Table of work function and density of states near the Fermi level for films with (0001) faces

This table contains calculated values of work function and density of states near the Fermi level for 6 films with (0001) faces. The calculations used PBEsol and were carried out in VASP 6.6.1. The crystal structures were relaxed beforehand with PBE.

| crystal | crystal structure | film | work function (eV) | DOS within 0.2 eV of the Fermi level (states/eV per atom) |
|---|---|---|---|---|
| Li2AuP(0001) | P6_3/mmc | 7.8 Å | 1.9 | 0.089 |
| AlCo2Si2(0001) | P-3m1 | 13.9 Å | 5.0 | 0.282 |
| TaNbC2(0001) | – | 9 Å, Ta at the surface | 3.7 | 0.377 |
| Fe3CoNi(0001) | – | 8 Å, Ni at the surface | 4.4 | 0.887 |
| Fe3Ni2(0001) | R-3m | 8.2 Å | 3.9 | 1.436 |
| Lu(0001) | hcp | 16.4 Å | 3.4 | 2.179 |

Density of states near the Fermi level and work function do not follow each other in any evident way here.